**Calculated change in volume per atom and distance to the site's neighbours of point defects in crystals that contain tellurium**

Scope: 13 point defects in crystals that contain tellurium. Quantities: change in volume per atom and distance to the site's neighbours. Method: SevenNet-l3i5+D3(BJ), run in SevenNet 0.13.0.

```
crystal      crystal structure                                                             defect  change in volume (%)  mean distance to neighbours (Å)
W3MoTe2Se6                P3m1                                         Sb-doped, cell of 36 atoms                   0.6                            2.701
GaTe                     P-6m2                                         Br-doped, cell of 32 atoms                   0.3                            2.769
Sb2TeSe2                   R3m  P-doped, +3% biaxial strain in the (0001) plane, cell of 35 atoms                  -1.0                            2.625
W4Te3Se5                  P3m1                                          I-doped, cell of 36 atoms                   0.6                            2.724
BiSb3Te5Se                 R3m                                          I-doped, cell of 30 atoms                   1.5                            3.156
MgHg3Te4                 I-42m                                          P-doped, cell of 32 atoms                  -2.7                            2.466
ZnCd2Te3                  P3m1                                         Ga-doped, cell of 24 atoms                   0.4                            2.718
Sb2Te2Se                   R3m                                         Ti-doped, cell of 35 atoms                  -1.0                            2.708
MgTe               zinc blende                                                            3.7% Sb                   0.7                            2.979
BiSb3Te3Se3                R3m                                         Br-doped, cell of 30 atoms                   1.3                            3.141
GaAgTe2                  I-42d                                         Li-doped, cell of 32 atoms                  -0.5                            2.571
GaIn3TeSe3                P3m1                                          I-doped, cell of 32 atoms                   0.2                            2.833
Bi3TeSe2                 P-3m1                                                              25% P                  -2.6                            2.769
```

- Of all entries, I-doped BiSb3Te5Se has the largest change in volume per atom (1.5 %). The smallest belongs to P-doped MgHg3Te4 (-2.7 %).
- The change in volume per atom and the distance to the site's neighbours tend to rise together. Where the change in volume per atom is larger, the distance to the site's neighbours is mostly larger.
- One exception is Sb-doped W3MoTe2Se6 against Bi3TeSe2 with 25% P: Sb-doped W3MoTe2Se6 has the larger change in volume per atom (0.6 % against -2.6 %), yet its distance to the site's neighbours is smaller (2.701 Å against 2.769 Å).
- I-doped W4Te3Se5 also runs against the tendency. Its change in volume per atom is larger than that of I-doped GaIn3TeSe3 (0.6 % against 0.2 %), yet its distance to the site's neighbours is smaller than that of I-doped GaIn3TeSe3 (2.724 Å against 2.833 Å).